Using SIESTA with RPBE, the band gap, mean nearest-neighbour distance and density were calculated for 10 crystals that contain tellurium, and the table below presents them side by side. Unlike the other columns, the mean atomic mass is not computed from the calculations. It is fixed by the formula alone.

```json
[
  {"crystal": "Ta2Nb2TeC2S", "structure": "Pmm2", "mean atomic mass (u)": 91.42, "band gap (eV)": 0.000, "mean nearest-neighbour distance (Å)": 2.406, "density (g/cm³)": 9.90},
  {"crystal": "GaInTe2", "structure": "P4/mmm", "mean atomic mass (u)": 109.94, "band gap (eV)": 0.000, "mean nearest-neighbour distance (Å)": 3.108, "density (g/cm³)": 6.03},
  {"crystal": "Hg4TeSe3", "structure": "P-43m", "mean atomic mass (u)": 145.86, "band gap (eV)": 0.000, "mean nearest-neighbour distance (Å)": 2.747, "density (g/cm³)": 7.49},
  {"crystal": "CdPbTeSe", "structure": "R3m", "mean atomic mass (u)": 131.55, "band gap (eV)": 0.309, "mean nearest-neighbour distance (Å)": 3.054, "density (g/cm³)": 7.12},
  {"crystal": "Sn4PbTe5", "structure": "I4/mmm", "mean atomic mass (u)": 132.00, "band gap (eV)": 0.368, "mean nearest-neighbour distance (Å)": 3.247, "density (g/cm³)": 6.25},
  {"crystal": "Cd3Pb3Te3SeS2", "structure": "Cm", "mean atomic mass (u)": 123.73, "band gap (eV)": 0.396, "mean nearest-neighbour distance (Å)": 2.971, "density (g/cm³)": 6.94},
  {"crystal": "CdPbTeS", "structure": "R3m", "mean atomic mass (u)": 119.82, "band gap (eV)": 0.449, "mean nearest-neighbour distance (Å)": 2.980, "density (g/cm³)": 6.86},
  {"crystal": "CdPbTeSe", "structure": "P3m1", "mean atomic mass (u)": 131.55, "band gap (eV)": 0.665, "mean nearest-neighbour distance (Å)": 2.869, "density (g/cm³)": 5.31},
  {"crystal": "MgCdTe2", "structure": "P3m1", "mean atomic mass (u)": 97.98, "band gap (eV)": 1.398, "mean nearest-neighbour distance (Å)": 2.863, "density (g/cm³)": 4.46},
  {"crystal": "Mg2TeS", "structure": "R3m", "mean atomic mass (u)": 52.07, "band gap (eV)": 1.571, "mean nearest-neighbour distance (Å)": 2.601, "density (g/cm³)": 2.90}
]
```

A general trend links the two properties, in that a higher density usually comes with a smaller band gap. A counterexample is provided by Cd3Pb3Te3SeS2, whose density of 6.94 g/cm³ is higher than the 6.03 g/cm³ of GaInTe2, while its band gap (0.396 eV) is nevertheless larger than the 0.000 eV of GaInTe2.